Crystals of three elements: calculated density and mean nearest-neighbour distance

Using MACE, I obtained the density and mean nearest-neighbour distance of 12 crystals of three elements at the MACE-MPA-0 level. These calculated values are listed in the table. The mean atomic mass is given for reference and comes from the chemical formula, not from any calculation.

```
crystal            mean atomic mass (u)  density (g/cm³)  mean nearest-neighbour distance (Å)
TaWC2 (P4/mmm)                       97            14.95                                 2.21
W5Mo3N8 (C2/m)                       82            13.78                                 2.17
KFe2Hg9 (P6/mmm)                    163            10.34                                 2.91
Fe9Pd2Pt (P4/mmm)                    76             9.67                                 2.64
La2InNi2 (P4/mbm)                   102             7.43                                 2.82
AlIn5Ni3 (P3m1)                      86             7.37                                 2.62
YTaO4 (P2/c)                         56             7.26                                 1.99
Si2Ge3Pb (I-4m2)                     80             5.40                                 2.48
SiGe3Sn6 (R3m)                       96             5.29                                 2.66
YTiSi (P4/nmm)                       55             4.50                                 2.77
Al2CoO4 (spinel)                     25             4.27                                 1.94
B2SbN3 (Cm)                          31             3.41                                 1.55
```

On the whole, the mean nearest-neighbour distance rises with the mean atomic mass: where the mean atomic mass is higher, the mean nearest-neighbour distance is mostly larger too. I find a departure from this tendency in TaWC2 and YTiSi. The mean atomic mass is 97 u for TaWC2 and 55 u for YTiSi, so it is higher for TaWC2, yet the mean nearest-neighbour distance of TaWC2, 2.21 Å, is smaller than the 2.77 Å of YTiSi. I find the largest mean nearest-neighbour distance for KFe2Hg9 (2.91 Å) and the smallest mean nearest-neighbour distance for B2SbN3 (1.55 Å).